**Crystals that contain magnesium: formation energy and net spin moment per atom**

The values in the following table, the formation energy and net spin moment per atom of 8 crystals that contain magnesium, were obtained from PBE+U calculations in VASP 6.6.1.

| crystal | structure | formation energy (eV/atom) | net moment per atom (μB) |
|---|---|---|---|
| MgVCoO4 | Pnma | −2.22 | 0.000 |
| Mg2Fe2SiO7 | P-42_1m | −2.36 | 0.000 |
| NaMgVO4 | Cmcm | −2.59 | 0.000 |
| EuMg2Cu9 | P6_3/mmc | −0.12 | 0.000 |
| MgCo5F12 | Cmmm | −2.62 | 0.167 |
| Mg2MnAs2O9 | I4cm | −2.06 | 0.214 |
| Mg2CoF6 | P-31c | −3.32 | 0.333 |
| MgCr3CdO8 | P6_3mc | −2.10 | 0.462 |

For Mg2MnAs2O9 and MgCr3CdO8, the formation energies nearly agree at −2.06 eV/atom and −2.10 eV/atom, while the net spin moments per atom, 0.214 μB and 0.462 μB, are clearly apart. For these crystals, there is no evident connection between the formation energy and the net spin moment per atom.